Each row below is one of 10 crystals of space group I-4m2 that contain nickel, with its density of states near the Fermi level, degree of spin polarisation near the Fermi level and net spin moment per atom as calculated by GPAW using PBE. We started from structures that had been relaxed with PBEsol.

```
crystal    DOS within 0.2 eV of the Fermi level (states/eV per atom)  degree of spin polarisation (%)  net moment per atom (μB)
ZrCoNiSi2                                                        0.7                             11.4                     0.115
CaCoNiP2                                                         0.7                             31.8                     0.151
CaCoNiSb2                                                        0.8                             33.1                     0.160
CaCoNiAs2                                                        0.7                             35.6                     0.197
CaCoNiBi2                                                        0.9                             40.5                     0.200
AlCoNiCu                                                         1.2                             63.9                     0.239
AlCoNiRh                                                         1.0                             46.6                     0.523
CoNiPt2                                                          1.2                             55.5                     0.800
MnFeNi2                                                          0.9                             15.8                     1.757
Fe2CoNi                                                          0.9                             43.3                     1.802
```

- Crystals with a higher density of states near the Fermi level tend to have a higher degree of spin polarisation near the Fermi level as well, though not in every case.
- An example that goes the other way: the density of states near the Fermi level of MnFeNi2 (0.9 states/eV per atom) is higher than that of CaCoNiAs2 (0.7 states/eV per atom), and still MnFeNi2 has a lower degree of spin polarisation near the Fermi level, 15.8 % compared with 35.6 %.
- Of all entries, ZrCoNiSi2 has the lowest degree of spin polarisation near the Fermi level and AlCoNiCu the highest, at 11.4 % and 63.9 % respectively.
- There is no consistent trend in the degree of spin polarisation near the Fermi level through CaCoNiP2 31.8 %, CaCoNiAs2 35.6 %, CaCoNiSb2 33.1 %, CaCoNiBi2 40.5 %, even though only one element changes, down a single group.